The table below lists the outward shift of the neighbours and gap between filled and empty levels of 12 point defects in crystals that contain oxygen, all calculated with r2SCAN in the unnamed code.

```
crystal     crystal structure                                                                             defect  mean outward shift of neighbours (Å)  gap between filled and empty levels (eV)
MgZn7O8                  Amm2                                  Mg-on-Zn antisite (site 3 of 4), cell of 32 atoms                                -0.010                                     1.552
Na6S5O                   P31m                                        Na vacancy (11-fold site), cell of 35 atoms                                 0.693                                     0.000
K3NbO8                  I-42m                                         K vacancy (12-fold site), cell of 23 atoms                                 0.051                                     0.000
PbTiO3                   P4mm  O vacancy (next to 2 Ti), +2% biaxial strain in the (001) plane, cell of 39 atoms                                 0.160                                     0.261
Na2MoO4                spinel                                                       Mo vacancy, cell of 27 atoms                                -0.475                                     2.186
InBO3                    R-3c                                                        O vacancy, cell of 39 atoms                                -0.089                                     2.720
ZnCO3                    R-3c                                                        C vacancy, cell of 39 atoms                                -0.004                                     0.000
Zr2HfTiO8               I-42m                                                Hf-on-Zr antisite, cell of 48 atoms                                -0.011                                     3.902
GaInCu2O4                C2/m                                                       Ga vacancy, cell of 31 atoms                                 0.344                                     0.000
Ba2TiPbO6                P4mm                                                Pb-on-Ba antisite, cell of 40 atoms                                 0.008                                     1.575
Na2Cu2TeO6               C2/m                                                       Cu vacancy, cell of 32 atoms                                 0.233                                     0.000
Mg2ZnO3                  P2/m                                          O vacancy (site 4 of 4), cell of 47 atoms                                -0.035                                     2.495
```

As a rule, though not without exceptions, the crystals whose gap between filled and empty levels is larger are those whose outward shift of the neighbours is smaller. The comparison of the O vacancy in PbTiO3 with the C vacancy in ZnCO3 runs against this pattern. Although the O vacancy in PbTiO3 has a larger gap between filled and empty levels (0.261 eV versus 0.000 eV), its outward shift of the neighbours of 0.160 Å is larger than that of the C vacancy in ZnCO3 (-0.004 Å).